**Summary of effective electron mass, band gap and formation energy across crystals of space group P2_1/c**

Below are effective electron mass, band gap and formation energy of 8 crystals of space group P2_1/c. All values come from rev-vdW-DF2 calculations run in VASP 6.6.1.

| crystal | electron mass (mₑ) | band gap (eV) | formation energy (eV/atom) |
|---|---|---|---|
| Ge2SeS | 0.26 | 0.87 | -0.3176 |
| GeSnS2 | 0.28 | 1.02 | -0.4940 |
| Ge5O6 | 0.51 | 2.15 | -1.4778 |
| Sn3O4 | 0.58 | 2.04 | -1.6147 |
| Sn5O6 | 0.68 | 1.77 | -1.5458 |
| AuBr3 | 0.97 | 0.57 | -0.3586 |
| Pb3O4 | 1.19 | 1.96 | -1.1211 |
| AuCl3 | 1.77 | 1.02 | -0.3864 |

Ge2SeS has the highest formation energy (-0.3176 eV/atom), Sn3O4 the lowest (-1.6147 eV/atom). Where the band gap is larger, the formation energy is lower in most cases.

The comparison between Ge2SeS and AuBr3 breaks the pattern. The band gap is 0.87 eV for Ge2SeS and 0.57 eV for AuBr3, but the formation energy of Ge2SeS, -0.3176 eV/atom, is higher than the -0.3586 eV/atom found for AuBr3. The mean formation energy is -1.4399 eV/atom among the 4 crystals that contain oxygen and -0.3891 eV/atom among the rest.